I run HSEsol calculations in VASP for 8 crystals that contain titanium, and the table shows the resulting minimum direct gaps. These values use structures that I first relax with PBEsol. The column with the mean atomic mass needs no calculation beyond the formula.

```
crystal      structure  minimum direct gap (eV)  mean atomic mass (u)
TiSiN2O             Cc                      3.7                 23.99
TiBN2Cl          I-4m2                      2.5                 24.43
TiO2            rutile                      3.3                 26.62
TiO2          P4_2/nmc                      4.0                 26.62
ZrHfTi2O8         Pmm2                      3.8                 41.12
Ti2CdSnO6           R3                      2.8                 42.28
Ba2HfTiO6         Amm2                      4.6                 59.70
TiGe       zinc blende                      0.6                 60.25
```

The minimum direct gap ranges from 0.6 eV for TiGe up to 4.6 eV for Ba2HfTiO6. The mean atomic mass tells you little about the minimum direct gap here. The two show no clear link in this table. Nearly the same mean atomic mass, 59.70 u for Ba2HfTiO6 and 60.25 u for TiGe, comes here with clearly different values of minimum direct gap: 4.6 eV and 0.6 eV.